# Computed formation energy, Young's modulus and bulk modulus of selected crystals of two elements

Listed here are 11 crystals of two elements together with their formation energy, Young's modulus and bulk modulus. The values come from PET-OMat-S calculations run in UPET. The mean atomic mass in the table follows from the chemical formula alone.

| crystal | structure | formation energy (eV/atom) | Young's modulus (GPa) | mean atomic mass (u) | bulk modulus (GPa) |
|---|---|---|---|---|---|
| CuPt7 | Fm-3m | -0.0747 | 152.03 | 179 | 216.41 |
| TiTa6 | R-3 | 0.0193 | 91.99 | 162 | 175.83 |
| W5Mo2 | C2/m | -0.0078 | 351.54 | 159 | 280.88 |
| Ni3Pb2 | R-3m | 0.1102 | 96.06 | 118 | 93.65 |
| Cd7Ag | Fm-3m | -0.0021 | 8.42 | 112 | 46.96 |
| IrSi | P2_13 | -0.5875 | 221.88 | 110 | 236.79 |
| OsP2 | Pnnm | -0.5212 | 318.44 | 84 | 205.22 |
| Ni2Mo | Immm | -0.0918 | 258.69 | 71 | 220.95 |
| FeNi5 | Pmmm | -0.0375 | 235.51 | 58 | 183.23 |
| Al5Ag3 | Amm2 | -0.0367 | 67.30 | 57 | 79.46 |
| ZrBe12 | I4/mmm | -0.1860 | 275.22 | 15 | 118.23 |

Of all entries, Cd7Ag shows the lowest bulk modulus, 46.96 GPa, while W5Mo2 shows the highest, 280.88 GPa. As a rule, the Young's modulus is higher where the bulk modulus is higher, though the trend is not strict. The trend does not hold for CuPt7 and ZrBe12. Although CuPt7 has a higher bulk modulus (216.41 GPa versus 118.23 GPa), its Young's modulus is lower, at 152.03 GPa compared with 275.22 GPa.